This page gives calculated electron affinity, band gap and ionisation energy for 9 films with (11-20) faces. The calculations were done in CP2K 2026.2 at the PBE level. Before these calculations, all structures were relaxed with PBEsol.

```
crystal,crystal structure,film,electron affinity (eV),band gap (eV),ionisation energy (eV)
LaYO3(11-20),P3m1,7.6 Å,1.220,2.90,4.117
MgScGaO4(11-20),R3m,8.2 Å,2.705,3.02,5.725
Si2Ge(11-20),P3m1,"5.8 Å, H-capped",3.172,1.65,4.821
SiGe(11-20),R-3m,"5.9 Å, H-capped",3.209,1.55,4.760
ZnCdSeS(11-20),P3m1,6.1 Å,3.803,2.14,5.947
AlBP2(11-20),R3m,5.3 Å,3.957,0.64,4.596
SiGe5C2(11-20),P3m1,3.6 Å,4.146,0.42,4.571
Ga2AsN(11-20),R3m,7.2 Å,4.337,0.53,4.869
Al2AsP(11-20),R3m,15.8 Å,4.497,1.09,5.585
```

The band gap ranges from 0.42 eV for SiGe5C2(11-20) up to 3.02 eV for MgScGaO4(11-20). On the whole, the band gap and the electron affinity move in opposite directions: a larger band gap tends to come with a smaller electron affinity. Al2AsP(11-20) and SiGe5C2(11-20) go the other way. Although the band gap of Al2AsP(11-20) (1.09 eV) is larger than that of SiGe5C2(11-20) (0.42 eV), the electron affinity of Al2AsP(11-20) (4.497 eV) is larger than that of SiGe5C2(11-20) (4.146 eV).